**Crystals that contain gold: densities of states near the Fermi level**

Listed below are 12 crystals that contain gold together with their densities of states near the Fermi level. The values come from PBE calculations performed in CP2K. Of the quantities listed, the mean atomic mass is the one determined by the formula and not by the calculations.

```
crystal     structure  mean atomic mass (u)  DOS within 0.2 eV of the Fermi level (states/eV per atom)
GaAuSe2         I-42m                   106                                                      0.813
Fe2Au3         I4/mmm                   141                                                      0.681
Y3ScAu4         Im-3m                   137                                                      0.623
Zr2InAu2       P4/mbm                   138                                                      0.614
AuPt          WC type                   196                                                      0.560
In2AuSn         P-6m2                   136                                                      0.449
GaAuAsP           R3m                    93                                                      0.402
MnAl4Au          I422                    60                                                      0.369
CuAuGe2        Pmn2_1                   101                                                      0.356
Cu6AuSn        P4/mmm                    87                                                      0.337
Zn4Cu2AuPt       Pmmm                    98                                                      0.278
AgAuB4C4         P2/m                    40                                                      0.250
```

There is a general tendency for the mean atomic mass to increase along with the density of states near the Fermi level, with some departures from it. GaAuSe2 and AuPt run counter to this tendency. GaAuSe2 has the higher density of states near the Fermi level of the two, 0.813 states/eV per atom against 0.560 states/eV per atom, but a lower mean atomic mass, 106 u against 196 u.